**Calculated Young's modulus, transverse speed of sound, longitudinal speed of sound and density of states near the Fermi level in crystals that contain iridium**

The table lists Young's modulus, transverse speed of sound, longitudinal speed of sound and density of states near the Fermi level for 16 crystals that contain iridium. All values were calculated with PBEsol in the unnamed plane-wave code.

```
crystal        structure  Young's modulus (GPa)  transverse speed of sound (km/s)  longitudinal speed of sound (km/s)  DOS within 0.2 eV of the Fermi level (states/eV per atom)
TaIr5               C2/m                    524                               3.1                                5.41                                                       0.86
TiIr3             I4/mmm                    473                               3.2                                5.59                                                       0.73
ZrIr3         Cu3Au type                    422                               3.0                                5.35                                                       0.67
CuIr3              P-6m2                    357                               2.6                                5.04                                                       1.09
NbIr              P4/mmm                    311                               2.8                                5.37                                                       0.80
RhIrMo6             Pm-3                    298                               3.0                                6.08                                                       1.22
CuPtIrRu            P3m1                    292                               2.6                                5.04                                                       1.00
TaAlNiIr            P4mm                    291                               2.8                                5.25                                                       0.55
NiIrSi2             Pmm2                    263                               3.1                                5.88                                                       0.28
VIrRuGe             P4mm                    233                               2.6                                5.42                                                       0.84
Al4CoNi2Ir          Pmmm                    231                               3.3                                6.18                                                       0.45
GaIr3Ge2          P6/mmm                    221                               2.5                                4.89                                                       0.46
NiIrSi2           Pmc2_1                    209                               2.8                                5.61                                                       0.34
Al6Cu3Ir            P3m1                    201                               3.6                                6.22                                                       0.18
Ir2Sb       antifluorite                    187                               2.1                                4.48                                                       0.33
TiAl5Ir           P4/mmm                    173                               3.5                                6.25                                                       0.44
```

A higher density of states near the Fermi level mostly goes with a higher Young's modulus. This is a tendency, not a strict rule. The tendency fails for RhIrMo6 and TiIr3. The density of states near the Fermi level is 1.22 states/eV per atom for RhIrMo6 and 0.73 states/eV per atom for TiIr3. The Young's modulus is 298 GPa for RhIrMo6 and 473 GPa for TiIr3, so that of RhIrMo6 is lower. The 4 crystals that contain nickel have a mean density of states near the Fermi level of 0.41 states/eV per atom. For the others the mean is 0.72 states/eV per atom. At 1.22 states/eV per atom, RhIrMo6 has the highest density of states near the Fermi level in the table. At the other end stands Al6Cu3Ir, with 0.18 states/eV per atom.